Computed values of the mean nearest-neighbour distance and density are given for 8 crystals of space group P-1 that contain oxygen. We used HSE06+D3(BJ) within the unnamed code. The mean atomic mass follows from the composition. It is not an output of the calculations.

| crystal | mean nearest-neighbour distance (Å) | density (g/cm³) | mean atomic mass (u) |
|---|---|---|---|
| V2O5 | 1.645 | 3.4 | 26.0 |
| H2C6S2I2O | 1.417 | 3.1 | 31.4 |
| PH20C20S12O4F6 | 1.323 | 1.9 | 13.6 |
| H3C4S2NO | 1.290 | 1.8 | 13.2 |
| H5C9SClO | 1.262 | 1.7 | 11.6 |
| PH13C16O2 | 1.183 | 1.5 | 8.4 |
| H10C15O2 | 1.145 | 1.5 | 8.2 |
| H5C5N3O | 1.142 | 1.5 | 8.8 |

In most cases, the crystals with a larger mean nearest-neighbour distance also have a higher density.

Some of these crystals exist only on paper. The calculations do not show which of them can be made.